### Calculated Debye temperature and formation energy of crystals that contain aluminium

The data set covers 16 crystals that contain aluminium. For each of them the Debye temperature and formation energy were calculated in MACE 0.3.16 with MACE-MPA-0+D3(BJ), and the results are listed in the table. Not every crystal here is known to be makeable, since calculations of this kind do not settle that question, and some exist only on paper.

\begin{tabular}{lrrr}
\hline
crystal & structure & elastic Debye temperature (K) & formation energy (eV/atom) \\
\hline
ScAl2InSe6 & Cm & 244.6 & -0.944 \\
Ce2AlGaO6 & R-3 & 496.8 & -3.110 \\
LuYAl2O6 & P-3m1 & 558.5 & -3.510 \\
HfAl2SnO6 & P4/mmm & 619.0 & -2.698 \\
Al3Ga2InAs4P2 & P1 & 346.1 & -0.378 \\
ZnAl4CdO8 & F-43m & 614.3 & -2.732 \\
Al8As5P3 & P2 & 407.6 & -0.482 \\
Sc2Al2InN5 & R3m & 762.7 & -1.282 \\
Al3AsP2 & P3m1 & 451.8 & -0.528 \\
Al2GaIn4P7 & R3m & 341.9 & -0.294 \\
LaYAl2O6 & Imm2 & 658.7 & -3.559 \\
Sc2AlInN4 & Pmmm & 744.2 & -1.283 \\
AlGa5As6 & C222 & 316.2 & -0.338 \\
GaAlP2 & Pmn2\_1 & 437.3 & -0.486 \\
Al2Ga5InSb2P6 & Pm & 300.4 & -0.281 \\
Al8AsP7 & Cm & 496.9 & -0.565 \\
\hline
\end{tabular}

The formation energy ranges from -3.559 eV/atom for LaYAl2O6 up to -0.281 eV/atom for Al2Ga5InSb2P6. Looking at the Debye temperature and the formation energy side by side, one tends to fall as the other rises: a higher Debye temperature mostly comes with a lower formation energy. An example that runs the other way is Sc2Al2InN5, whose Debye temperature of 762.7 K is higher than the 558.5 K of LuYAl2O6, while its formation energy, -1.282 eV/atom, is higher than the -3.510 eV/atom found for LuYAl2O6.